Calculations with PET-OMat-S in UPET yield the elastic constant C11 and bulk modulus for 9 crystals that contain carbon. These values make up the table.

| crystal | structure | C11 (GPa) | bulk modulus (GPa) |
|---|---|---|---|
| VIn2CS | P-6m2 | 134.6 | 74.9 |
| Si5Ge3Sn3C5 | R3m | 177.7 | 102.1 |
| ZnFeC2O6 | R-3 | 229.3 | 108.2 |
| Ti4ZnGaC2 | P-6m2 | 264.2 | 121.5 |
| Ni3AgC | Pm-3m | 317.0 | 190.9 |
| Nb4V2C3N3 | P3m1 | 418.6 | 269.1 |
| TiAlCN | P4/mmm | 476.4 | 243.9 |
| Ti4C3N | Pm-3m | 508.8 | 250.9 |
| Ta2WMo3C3N3 | P31m | 552.6 | 330.0 |

Where the elastic constant C11 is higher, the bulk modulus is usually higher too. The tendency does not hold for TiAlCN and Nb4V2C3N3. Although the elastic constant C11 is higher for TiAlCN, at 476.4 GPa compared with 418.6 GPa, its bulk modulus of 243.9 GPa is lower than the 269.1 GPa of Nb4V2C3N3. Of all crystals in the table, Ta2WMo3C3N3 has the highest elastic constant C11, at 552.6 GPa. The lowest elastic constant C11 belongs to VIn2CS, at 134.6 GPa.

Whether each of these crystals can actually be made is not settled by such calculations. Some are known only on paper.